**Table of mean nearest-neighbour distance and band gap for crystals that contain aluminium**

In this experiment 15 crystals that contain aluminium were calculated with r2SCAN in VASP 6.6.1, and their mean nearest-neighbour distance and band gap are set out below. Mean atomic masses were obtained from the formulae rather than computed.

```
crystal            mean atomic mass (u)  mean nearest-neighbour distance (Å)  band gap (eV)
LaLuAl2O6 (R32)                      46                               1.9801            5.4
AlN (wurtzite)                       20                               1.8868            4.9
AlIn2Sb2As (Imm2)                    96                               2.6234            0.4
Al2Ni2Cu3Ag3 (Pm)                    69                               2.5521            0.0
Al3Ga4InSb8 (R3m)                    91                               2.6721            0.4
Al3Ga3As4P2 (P1)                     54                               2.3981            1.8
Al4AsP3 (Amm2)                       34                               2.3793            1.7
Y5Al3N8 (C2/m)                       40                               2.0997            1.4
Ta2Al (P4_2/mnm)                    130                               2.6552            0.0
Al3Ni (P-6m2)                        35                               2.5384            0.0
Nb2AlCu (Pmmm)                       69                               2.7427            0.0
ZnAl (Fd-3m)                         46                               2.7381            0.0
Al2SbAs (Pmn2_1)                     63                               2.5104            1.1
Al7Sb2As2P3 (R3m)                    48                               2.4373            0.6
LiAlTe2 (I-42d)                      72                               2.6638            2.8
```

Similar values of mean nearest-neighbour distance need not imply similar values of band gap: Al3Ga4InSb8 and LiAlTe2 have 2.6721 Å and 2.6638 Å, but 0.4 eV and 2.8 eV. The mean nearest-neighbour distance and the band gap broadly run against each other: crystals whose mean nearest-neighbour distance is larger mostly have a smaller band gap. An exception is LiAlTe2: its mean nearest-neighbour distance is larger than that of Al7Sb2As2P3 (2.6638 Å against 2.4373 Å), yet its band gap is larger (2.8 eV against 0.6 eV).